### Computed band gap, electron affinity and ionisation energy for films that contain nitrogen

Each row of the table is one of 13 films that contain nitrogen, and the columns give the band gap, electron affinity and ionisation energy. These values were obtained by calculation with HSE06 in VASP 6.6.1. The structures used here were relaxed beforehand with PBE, another method.

```json
[
  {"crystal": "AlGaPN(11-20)", "crystal structure": "P3m1", "film": "5.3 Å", "band gap (eV)": 1.91, "electron affinity (eV)": 4.1, "ionisation energy (eV)": 5.971},
  {"crystal": "GaN(001)", "crystal structure": "rock salt", "film": "12.8 Å", "band gap (eV)": 1.17, "electron affinity (eV)": 4.2, "ionisation energy (eV)": 5.322},
  {"crystal": "AlN(11-20)", "crystal structure": "wurtzite", "film": "11.0 Å", "band gap (eV)": 4.18, "electron affinity (eV)": 2.5, "ionisation energy (eV)": 6.636},
  {"crystal": "BN(10-10)", "crystal structure": "wurtzite", "film": "8.9 Å", "band gap (eV)": 5.14, "electron affinity (eV)": 2.0, "ionisation energy (eV)": 7.185},
  {"crystal": "ScAlN2(11-20)", "crystal structure": "P3m1", "film": "8.3 Å", "band gap (eV)": 3.09, "electron affinity (eV)": 1.8, "ionisation energy (eV)": 4.912},
  {"crystal": "B2PN(11-20)", "crystal structure": "R3m", "film": "5.8 Å", "band gap (eV)": 2.08, "electron affinity (eV)": 3.8, "ionisation energy (eV)": 5.861},
  {"crystal": "YScN2(110)", "crystal structure": "P4/mmm", "film": "21.3 Å", "band gap (eV)": 1.01, "electron affinity (eV)": 2.8, "ionisation energy (eV)": 3.766},
  {"crystal": "InN(110)", "crystal structure": "zinc blende", "film": "3.6 Å", "band gap (eV)": 1.98, "electron affinity (eV)": 4.1, "ionisation energy (eV)": 6.042},
  {"crystal": "InBPN(11-20)", "crystal structure": "R3m", "film": "8.5 Å", "band gap (eV)": 0.90, "electron affinity (eV)": 4.3, "ionisation energy (eV)": 5.216},
  {"crystal": "ZrSiN2O(010)", "crystal structure": "Cc", "film": "11.5 Å", "band gap (eV)": 3.77, "electron affinity (eV)": 3.1, "ionisation energy (eV)": 6.855},
  {"crystal": "AlB3N4(11-20)", "crystal structure": "P3m1", "film": "6.8 Å", "band gap (eV)": 3.41, "electron affinity (eV)": 2.7, "ionisation energy (eV)": 6.161},
  {"crystal": "MgSiN2(010)", "crystal structure": "Pna2_1", "film": "9.7 Å", "band gap (eV)": 4.14, "electron affinity (eV)": 2.2, "ionisation energy (eV)": 6.357},
  {"crystal": "ZnGeN2(11-20)", "crystal structure": "R3m", "film": "6.4 Å", "band gap (eV)": 1.69, "electron affinity (eV)": 4.7, "ionisation energy (eV)": 6.360}
]
```

There is a tendency here, though not a strict law. A larger electron affinity generally goes with a smaller band gap. The trend breaks for InN(110) and YScN2(110): InN(110) has a larger electron affinity (4.1 eV, against 2.8 eV for YScN2(110)), but the band gap of InN(110) is larger, at 1.98 eV against 1.01 eV. Of all the crystals listed, BN(10-10) has the largest band gap and InBPN(11-20) the smallest band gap, with 5.14 eV and 0.90 eV.